# Table of band gaps for crystals of space group P-1 that contain oxygen

This table lists the band gaps of 7 crystals of space group P-1 that contain oxygen, which I calculated with r2SCAN in VASP. The geometries were relaxed with PBE in a separate step before I ran these calculations. The mean atomic mass is not a result of the calculations. It follows directly from each formula.

| crystal | mean atomic mass (u) | band gap (eV) |
|---|---|---|
| TaNb2VO8 | 45.47 | 0.00 |
| TaAlO4 | 45.32 | 3.99 |
| HfSiGe2O8 | 39.99 | 2.75 |
| BiSbP2O10 | 39.48 | 1.68 |
| MgZnH4Se2O10 | 22.87 | 3.68 |
| Al2SiO5 | 20.26 | 6.12 |
| Mg2B2O5 | 16.69 | 5.79 |

Crystals with a larger band gap mostly have a lower mean atomic mass. This does not hold for TaAlO4 and BiSbP2O10: TaAlO4 has the larger band gap of the two, 3.99 eV against 1.68 eV, and still the higher mean atomic mass, 45.32 u against 39.48 u. In this table Al2SiO5 reaches the largest band gap, 6.12 eV, while TaNb2VO8 has the smallest band gap, 0.00 eV.